Maximum atomic spin moment and maximum gap near the Fermi level for a set of nitrogen-doped crystals

Each row gives maximum atomic spin moment and maximum gap near the Fermi level for one of 10 nitrogen-doped crystals. The values come from r2SCAN calculations in the unnamed code. Before these calculations, all structures had been relaxed with PBE.

```
crystal    crystal structure                                                              defect  max. spin moment of an atom (μB)  max. gap near the Fermi level (eV)
Al2P3H3O9             P6_3/m                                           N-doped, cell of 34 atoms                               0.5                                 4.2
SiO2                   I-42d                                           N-doped, cell of 24 atoms                               0.5                                 3.7
ScAlO3                   R32                                           N-doped, cell of 40 atoms                               0.6                                 2.9
YTaO4                   P2/c                                           N-doped, cell of 24 atoms                               0.5                                 2.5
ZrHfSi2O8                I-4                                           N-doped, cell of 24 atoms                               0.5                                 2.5
Mg3Zn2O5                R-3m                                           N-doped, cell of 40 atoms                               0.5                                 2.4
NaTi2BiO6               C2/m                                           N-doped, cell of 30 atoms                               0.3                                 2.2
LiCrO2                  C2/m                                           N-doped, cell of 32 atoms                               2.4                                 1.7
Zn2GeSnO6                 R3                                           N-doped, cell of 40 atoms                               0.6                                 1.5
MgZn3O4                 I222  N-doped, −1.5% biaxial strain in the (100) plane, cell of 32 atoms                               0.5                                 0.8
```

The largest maximum gap near the Fermi level is found for N-doped Al2P3H3O9, with 4.2 eV. The smallest is found for N-doped MgZn3O4, with 0.8 eV. We find no clear trend of the maximum atomic spin moment with the maximum gap near the Fermi level in this set.